Please find below the band gap and lattice parameter a of 10 crystals with the half-Heusler structure that contain antimony, which I calculated with LDA in ABINIT 10.8.3.

| crystal | band gap (eV) | a (Å) |
|---|---|---|
| TiCoSb | 1.13 | 5.767 |
| ZrCoSb | 1.09 | 5.975 |
| TaRuSb | 0.58 | 6.080 |
| NbFeSb | 0.51 | 5.847 |
| YNiSb | 0.31 | 6.212 |
| ScNiSb | 0.29 | 5.970 |
| CaAuSb | 0.00 | 6.626 |
| CdAgSb | 0.00 | 6.480 |
| ZnAgSb | 0.00 | 6.280 |
| MgAgSb | 0.00 | 6.405 |

Although the lattice parameter a of ZrCoSb and that of ScNiSb are almost equal, at 5.975 Å and 5.970 Å, their band gap differs clearly: 1.09 eV against 0.29 eV. Crystals with a larger lattice parameter a tend, on the whole, to have a smaller band gap. An exception can be seen in ZrCoSb, whose lattice parameter a (5.975 Å) is larger than that of NbFeSb (5.847 Å), while its band gap (1.09 eV) is larger than that of NbFeSb (0.51 eV). I would add that LDA tends to give band gaps smaller than those measured.